The table below lists the ionisation energy, electron affinity and band gap of 10 films with (10-11) faces that contain oxygen, calculated with HSE06@PBE in GPAW. Before these calculations, all structures had already been relaxed with PBE.

| crystal | crystal structure | film | ionisation energy (eV) | electron affinity (eV) | band gap (eV) |
|---|---|---|---|---|---|
| LiNbO3(10-11) | – | 9 Å, O at the surface | 8.516 | 2.99 | 5.53 |
| Na2Nb2SO5(10-11) | – | 9 Å, S at the surface | 7.129 | 2.86 | 4.27 |
| Li6TeO6(10-11) | R-3 | 5.0 Å | 6.070 | 1.77 | 4.30 |
| Al2O3(10-11) | R-3c | 9.9 Å | 8.498 | 3.06 | 5.44 |
| Na2Nb2SeO5(10-11) | – | 9 Å, Se at the surface | 6.866 | 3.06 | 3.80 |
| AlGaO3(10-11) | R-3 | 16.3 Å | 8.429 | 4.12 | 4.31 |
| In2O3(10-11) | R-3c | 4.6 Å | 7.155 | 4.78 | 2.38 |
| NaNbO3(10-11) | – | 9 Å, O at the surface | 7.617 | 1.88 | 5.74 |
| Ga2O3(10-11) | R-3c | 8.4 Å | 8.740 | 5.35 | 3.39 |
| Rb2O(10-11) | R-3m | 18.2 Å | 2.897 | 1.34 | 1.55 |

Ga2O3(10-11) came out with the highest ionisation energy, 8.740 eV, while Rb2O(10-11) had the lowest ionisation energy, 2.897 eV. Crystals with a higher ionisation energy mostly had a larger electron affinity as well, though not in every case.

Comparing LiNbO3(10-11) with In2O3(10-11) gave an exception. LiNbO3(10-11) had a higher ionisation energy, 8.516 eV against 7.155 eV, and still an electron affinity that was smaller, 2.99 eV against 4.78 eV. Na2Nb2SO5(10-11) and In2O3(10-11) were close in ionisation energy, at 7.129 eV and 7.155 eV, yet far apart in electron affinity, at 2.86 eV and 4.78 eV.